# Data memo: defect formation energy and density of states near the Fermi level of point defects in crystals that contain sulfur

Scope: 8 point defects in crystals that contain sulfur. Quantities: defect formation energy and density of states near the Fermi level. Method: PBE+D3(BJ), run in GPAW.

```
crystal    crystal structure                                                                      defect  defect formation energy (eV)  DOS within 0.4 eV of the Fermi level (states/eV per atom)
Zr2SeS3                 P3m1                            Se-on-S antisite (site 2 of 3), cell of 24 atoms                           0.4                                                        0.2
NbMo2SnS8              P-6m2                                          S-on-Mo antisite, cell of 36 atoms                           5.5                                                        0.3
VMoSe2S2                P3m1                                 Se vacancy (next to 3 Mo), cell of 23 atoms                           2.8                                                        0.4
VWS4                    Amm2  V-on-W antisite, −3% biaxial strain in the (10-10) plane, cell of 24 atoms                           0.0                                                        0.4
TiVS4                  P-3m1       V vacancy, −2.4% biaxial strain in the (0001) plane, cell of 23 atoms                           4.9                                                        0.4
TaMoS4                 P-6m2                                          S-on-Mo antisite, cell of 24 atoms                           5.4                                                        0.5
ZrTaS4                  P2/m                         S vacancy (next to 1 Ta and 2 Zr), cell of 23 atoms                           3.5                                                        0.5
VMoTe3S                 P3m1                                                Mo vacancy, cell of 23 atoms                           2.9                                                        0.6
```

The S-on-Mo antisite in NbMo2SnS8 has the highest defect formation energy in the table, 5.5 eV, and the V-on-W antisite in VWS4 the lowest, 0.0 eV. Sorting by density of states near the Fermi level gives no clear ordering of the defect formation energy. Mean defect formation energy: 4.2 eV for the 4 crystals that contain molybdenum, 2.2 eV for the rest. Defect energies are for neutral defects, with atoms exchanged with the pure elements.